**Calculated formation energy, density and volume per atom for crystals of space group Amm2**

The formation energy, density and volume per atom given below for 10 crystals of space group Amm2 come from calculations with SevenNet-0 in SevenNet 0.13.0.

```
crystal      formation energy (eV/atom)  density (g/cm³)  volume per atom (Å³)
Mg3B5C                            -0.16             2.77                  9.24
NaLaTi2O6                         -3.08             4.89                 12.02
NaLaHf2O6                         -3.29             7.32                 13.94
NaYZr2O6                          -3.06             4.46                 14.52
Ta2VRu3Si3                        -0.65            10.12                 14.60
NaLaZr2O6                         -3.13             5.00                 14.61
BaSrZr2O6                         -3.25             5.53                 15.13
Ti2TaPd3Ge3                       -0.63             9.39                 16.00
NbS2F                             -1.31             2.90                 25.19
Cs2AgAuO2                         -0.83             5.30                 31.48
```

Of all the crystals listed, Mg3B5C has the highest formation energy (-0.16 eV/atom) and NaLaHf2O6 the lowest (-3.29 eV/atom). The formation energy does not follow the density in any evident way here. The 6 crystals that contain oxygen have a mean formation energy of -2.77 eV/atom, compared with -0.69 eV/atom for the others. Each step down the group decreases the formation energy, as the series NaLaTi2O6 -3.08 eV/atom, NaLaZr2O6 -3.13 eV/atom, NaLaHf2O6 -3.29 eV/atom shows.